Here are 11 films that contain germanium, and for each one we've got the surface energy, work function and density of states near the Fermi level, computed with r2SCAN+rVV10 using the unnamed plane-wave code.

```
crystal	crystal structure	film	surface energy (J/m²)	work function (eV)	DOS within 0.2 eV of the Fermi level (states/eV per atom)
Th2SiGe(010)	Pmc2_1	17.6 Å	1.71	3.4	0.7
MoGeO2(11-20)	R-3m	8.4 Å	1.33	3.8	0.3
ThRu2Ge2(100)	I4/mmm	8.5 Å	2.21	4.3	0.6
YRh2Ge2(100)	I4/mmm	4.1 Å	1.89	4.5	0.7
Cu3Ge(10-11)	P6_3/mmc	12.2 Å	1.62	4.6	0.3
NiPdSiGe(010)	P2_1/m	6.9 Å	1.76	4.7	0.4
HfTiSi2Ge2(110)	F222	6.4 Å	1.79	4.8	0.4
NiGe(100)	Pnma	8.0 Å	2.22	4.8	0.5
Pt2SiGe(010)	P2_1/m	7.3 Å	1.66	4.9	0.4
NiPtSiGe(010)	P2_1/m	7.1 Å	1.85	4.9	0.5
ZrFe6Ge4(0001)	R-3m	19.7 Å	1.79	5.2	0.5
```

NiGe(100) has the highest surface energy here, 2.22 J/m². At the other end is MoGeO2(11-20), with 1.33 J/m². In most cases, a crystal with a higher density of states near the Fermi level also has a higher surface energy. It doesn't hold for Th2SiGe(010) compared with NiGe(100). Its density of states near the Fermi level is higher (0.7 states/eV per atom against 0.5 states/eV per atom), yet its surface energy, at 1.71 J/m², is lower than that of NiGe(100), at 2.22 J/m².